Table of band gap and net spin moment per atom for crystals of space group R3m that contain tellurium

Below are 8 crystals of space group R3m that contain tellurium with their band gap and net spin moment per atom. All values are calculated, with PBE in SIESTA 5.4.2. I had relaxed the crystal structures with PBEsol before these calculations. Not all of the crystals here are known to be makeable, and calculations of this kind do not decide it. Some exist only on paper.

```
crystal,band gap (eV),net moment per atom (μB)
MnCuTeSe,0.0,1.01
CrCdTeSe,0.0,1.00
MnZnTe2,0.2,1.25
MnCdTeSe,0.6,1.25
Mn3Cd2Te5,0.3,1.50
FeCuTeSe,0.0,0.72
MnPbTeS,0.6,1.25
CdFeTeSe,0.0,0.98
```

The net spin moment per atom of Mn3Cd2Te5, 1.50 μB, is the largest in the table, and that of FeCuTeSe, 0.72 μB, is the smallest. In most pairs of crystals, the one with the larger net spin moment per atom also has the larger band gap. The tendency does not hold for Mn3Cd2Te5 and MnCdTeSe. The net spin moment per atom of Mn3Cd2Te5 is larger (1.50 μB against 1.25 μB), but its band gap (0.3 eV) is smaller than that of MnCdTeSe (0.6 eV). Averaged over the 5 crystals that contain manganese, the net spin moment per atom is 1.25 μB. For the rest it is 0.90 μB.